### Table of Debye temperature and volume per atom for crystals of space group P-6m2

The table below lists the Debye temperature and volume per atom of 7 crystals of space group P-6m2, calculated with PET-OMat-S in UPET.

| crystal | elastic Debye temperature (K) | volume per atom (Å³) |
|---|---|---|
| ZrMn6Al3As3 | 518 | 14.2 |
| Li6CS | 447 | 12.3 |
| Co6AgIr | 363 | 12.2 |
| Co3Ag | 350 | 12.7 |
| La2Zn2CoNi7 | 345 | 14.8 |
| InNi3Bi | 254 | 16.7 |
| Ni2BiAs | 221 | 17.1 |

As a rule, the Debye temperature goes down as the volume per atom goes up, though not in every case. ZrMn6Al3As3 and Co6AgIr go against this: ZrMn6Al3As3 has a volume per atom of 14.2 Å³ and Co6AgIr one of 12.2 Å³, but the Debye temperature is 518 K for ZrMn6Al3As3 and 363 K for Co6AgIr, so that of ZrMn6Al3As3 is higher.